### Density of states near the Fermi level, lattice parameter a and density: results for crystals of space group P3m1 that contain selenium

This table holds density of states near the Fermi level, lattice parameter a and density for 7 crystals of space group P3m1 that contain selenium. The calculations used rev-vdW-DF2 as implemented in VASP 6.6.1.

\begin{tabular}{lrrr}
\hline
crystal & DOS within 0.2 eV of the Fermi level (states/eV per atom) & a (Å) & density (g/cm³) \\
\hline
Ge2BiSbSe5 & 0.1 & 4.056 & 6.28 \\
ZrTiSeS3 & 0.2 & 3.557 & 4.10 \\
MoSnSe4 & 0.3 & 3.628 & 6.27 \\
CdGeSe & 0.3 & 3.889 & 6.24 \\
ZrWSe4 & 0.3 & 3.552 & 7.19 \\
ZrMoTeSe3 & 0.5 & 3.480 & 6.48 \\
Nb2Te2SeS & 1.2 & 3.527 & 6.42 \\
\hline
\end{tabular}

In most cases, the crystal with the larger lattice parameter a has the lower density of states near the Fermi level. The trend fails for CdGeSe and ZrTiSeS3. CdGeSe has the larger lattice parameter a of the two, 3.889 Å against 3.557 Å. Still, its density of states near the Fermi level is higher, at 0.3 states/eV per atom against 0.2 states/eV per atom. Crystals that contain zirconium (3 of them) average 3.530 Å in lattice parameter a, the rest 3.775 Å.